I calculated the density of states near the Fermi level and lattice parameter a of 16 crystals of space group P-62m that contain germanium with PBE in GPAW. The results are in the table. The mean atomic masses are taken from the formulas and were not calculated.

| crystal | DOS within 0.2 eV of the Fermi level (states/eV per atom) | mean atomic mass (u) | a (Å) |
|---|---|---|---|
| ScFeGe | 1.015 | 57.8 | 6.48 |
| CoWGe | 0.999 | 105.1 | 6.05 |
| Co3W3Si2Ge | 0.971 | 95.2 | 6.06 |
| PdMoGe | 0.876 | 91.7 | 6.39 |
| TaPdGe | 0.821 | 120.0 | 6.58 |
| Ti3Co3Si2Ge | 0.769 | 49.9 | 6.05 |
| PdWGe | 0.700 | 121.0 | 6.33 |
| HfRhGe | 0.684 | 118.0 | 6.64 |
| PtWGe | 0.682 | 150.5 | 6.36 |
| Hf3Co3Si2Ge | 0.632 | 93.5 | 6.31 |
| TiPdGe | 0.502 | 75.6 | 6.65 |
| Zr3Ag4Ge2 | 0.456 | 94.5 | 6.93 |
| ScRuGe | 0.325 | 72.9 | 6.98 |
| MnPdGe | 0.308 | 78.0 | 7.01 |
| Pt2Ge | 0.241 | 154.3 | 6.82 |
| Pt6Si2Ge | 0.223 | 144.4 | 6.67 |

Split the table by whether the crystals contain cobalt: the 4 that do average 6.12 Å in lattice parameter a, the others 6.65 Å. As a tendency, a higher density of states near the Fermi level goes with a smaller lattice parameter a. An exception is ScFeGe: its density of states near the Fermi level is higher than that of Ti3Co3Si2Ge (1.015 states/eV per atom against 0.769 states/eV per atom), yet its lattice parameter a is larger (6.48 Å against 6.05 Å).